# Table of lattice parameter c and volume per atom, crystals of space group P6_3/mmc that contain rhenium

Calculated values of lattice parameter c and volume per atom follow for 6 crystals of space group P6_3/mmc that contain rhenium. Method: PBEsol. Program: CP2K 2026.2. Mean atomic mass comes from the chemical formula, not from the calculations.

| crystal | mean atomic mass (u) | c (Å) | volume per atom (Å³) |
|---|---|---|---|
| ReC2 | 70.1 | 6.6863 | 9.458 |
| ZrRe2 | 154.5 | 8.5862 | 17.047 |
| ReB2 | 69.3 | 7.4517 | 8.987 |
| TiRe2 | 140.1 | 8.3413 | 15.883 |
| Ga2Re | 108.6 | 9.1477 | 15.899 |
| Al2Re | 80.1 | 9.2442 | 16.316 |

ZrRe2 has the largest volume per atom in the table, at 17.047 Å³. ReB2 has the smallest, at 8.987 Å³. Sorting by mean atomic mass roughly sorts by volume per atom too. A higher mean atomic mass mostly means a larger volume per atom. TiRe2 and Al2Re go against this. TiRe2 has the higher mean atomic mass (140.1 u against 80.1 u), yet its volume per atom is smaller: 15.883 Å³ against 16.316 Å³.